The table lists density, transverse speed of sound and volume per atom for 11 crystals of two elements, calculated with r2SCAN+SOC in the unnamed code.

```
crystal             density (g/cm³)  transverse speed of sound (km/s)  volume per atom (Å³)
Si4Sn (C2/m)                  3.387                              4.06                 22.66
MoO3 (ReO3 type)              4.393                              5.29                 13.60
TcO3 (ReO3 type)              4.658                              5.20                 13.00
CdSe (wurtzite)               5.509                              1.65                 28.84
CdTe (wurtzite)               5.647                              1.55                 35.29
ReO3 (ReO3 type)              7.395                              4.31                 13.15
AlRu (CsCl type)              8.021                              3.84                 13.25
TiRu (CsCl type)              8.573                              3.69                 14.42
RuSi (CsCl type)              8.675                              3.78                 12.36
CuAg (Pmmn)                   9.777                              1.74                 14.56
ZrIr3 (Cu3Au type)           17.923                              3.01                 15.47
```

As a rule, the volume per atom is smaller in crystals whose transverse speed of sound is higher. Compare MoO3 and RuSi: transverse speed of sound is 5.29 km/s and 3.78 km/s, volume per atom is 13.60 Å³ and 12.36 Å³. So MoO3 has the higher transverse speed of sound but the larger volume per atom. A further case runs against the trend. TiRu has a transverse speed of sound of 3.69 km/s and a volume per atom of 14.42 Å³, while Si4Sn has 4.06 km/s and 22.66 Å³, so Si4Sn has the higher transverse speed of sound of the two, yet its volume per atom is larger. MoO3 has the highest transverse speed of sound, 5.29 km/s. CdTe has the lowest, 1.55 km/s. Mean transverse speed of sound: 4.93 km/s for the 3 crystals that contain oxygen, 2.92 km/s for the rest.